Here we list Fermi velocity, density of states near the Fermi level and net spin moment per atom for 6 crystals of the CdI2 type. The calculations used r2SCAN and were run in VASP. The structures used here come from an earlier relaxation with rev-vdW-DF2.

| crystal | mean Fermi velocity (×10⁵ m/s) | DOS within 0.2 eV of the Fermi level (states/eV per atom) | net moment per atom (μB) |
|---|---|---|---|
| CrBr2 | 1.3 | 1.269 | 1.33 |
| FeTe2 | 3.0 | 0.955 | 0.60 |
| FeI2 | 1.4 | 0.891 | 1.33 |
| FeBr2 | 1.6 | 0.818 | 1.33 |
| ReTe2 | 4.8 | 0.577 | 0.48 |
| CrSe2 | 4.8 | 0.474 | 0.77 |

As a rule of thumb, a higher Fermi velocity comes with a smaller net spin moment per atom in this table. Some crystals do not follow it. CrSe2 is an exception. Its Fermi velocity is higher than that of FeTe2 (4.8 ×10⁵ m/s against 3.0 ×10⁵ m/s). Yet its net spin moment per atom is larger: 0.77 μB against 0.60 μB.